### Calculated electron affinity, band gap and ionisation energy of films with (11-20) faces

This section reports electron affinity, band gap and ionisation energy of 15 films with (11-20) faces, computed with HSEsol in VASP 6.6.1. All calculations used geometries relaxed beforehand with PBEsol.

```
crystal,crystal structure,film,electron affinity (eV),band gap (eV),ionisation energy (eV)
Al2AsP(11-20),R3m,3.9 Å,3.5,2.8,6.35
YAlN2(11-20),P3m1,6.9 Å,1.7,2.6,4.29
VInC2(11-20),R3m,8.5 Å,3.7,0.8,4.50
TiSiC2(11-20),P3m1,4.9 Å,3.5,1.2,4.69
Al2CO(11-20),P-6m2,5.2 Å,2.7,2.7,5.42
Zn2SeS(11-20),R3m,3.9 Å,2.9,3.7,6.63
GaCuO2(11-20),P6_3/mmc,4.5 Å,3.6,2.0,5.64
GeTe(11-20),R3m,10.4 Å,4.2,0.8,4.96
LiCrPBr(11-20),P3m1,7.0 Å,4.4,0.9,5.28
Bi4Te3(11-20),R-3m,8.9 Å,4.1,0.3,4.37
Al2CS(11-20),R3m,6.9 Å,3.5,1.9,5.41
WO3(11-20),P6/mmm,8.6 Å,6.2,1.7,7.89
MgZn2S3(11-20),R3m,7.7 Å,3.0,4.0,7.00
Ba2SO(11-20),R-3m,4.1 Å,1.3,3.1,4.48
Al2PN(11-20),P3m1,5.2 Å,3.7,2.3,5.93
```

A larger electron affinity mostly goes with a smaller band gap in this set. WO3(11-20) and VInC2(11-20) do not follow this tendency. WO3(11-20) has the larger electron affinity (6.2 eV against 3.7 eV), but its band gap (1.7 eV) is larger than that of VInC2(11-20) (0.8 eV).